## Crystals of space group Pmmm and their calculated density of states near the Fermi level, lattice parameter c, lattice parameter b and density

We take 6 crystals of space group Pmmm and compare their density of states near the Fermi level, lattice parameter c, lattice parameter b and density, calculated with revPBE using Quantum ESPRESSO.

```
crystal  DOS within 0.2 eV of the Fermi level (states/eV per atom)  c (Å)  b (Å)  density (g/cm³)
VAlB4                                                          0.3   5.19   3.14              4.1
NbAlB4                                                         0.2   5.28   3.32              5.1
TiNbCu2                                                        1.0   5.47   3.92              7.5
TaAlB4                                                         0.2   5.27   3.33              7.8
TiCu2Mo                                                        1.1   5.29   3.95              7.9
TiTaCu2                                                        1.0   5.50   3.89              9.9
```

- The density spans from VAlB4, at 4.1 g/cm³, to TiTaCu2, at 9.9 g/cm³.
- As the density goes up, the lattice parameter c mostly goes up with it.
- The trend fails for TaAlB4 and NbAlB4. TaAlB4 leads in density, 7.8 g/cm³ to 5.1 g/cm³, and yet its lattice parameter c of 5.27 Å is smaller than the 5.28 Å of NbAlB4.
- VAlB4 4.1 g/cm³, NbAlB4 5.1 g/cm³, TaAlB4 7.8 g/cm³: going down the group, the density rises at every step.
- Averaged over the 3 crystals that contain boron, the density is 5.7 g/cm³, against 8.4 g/cm³ for the rest.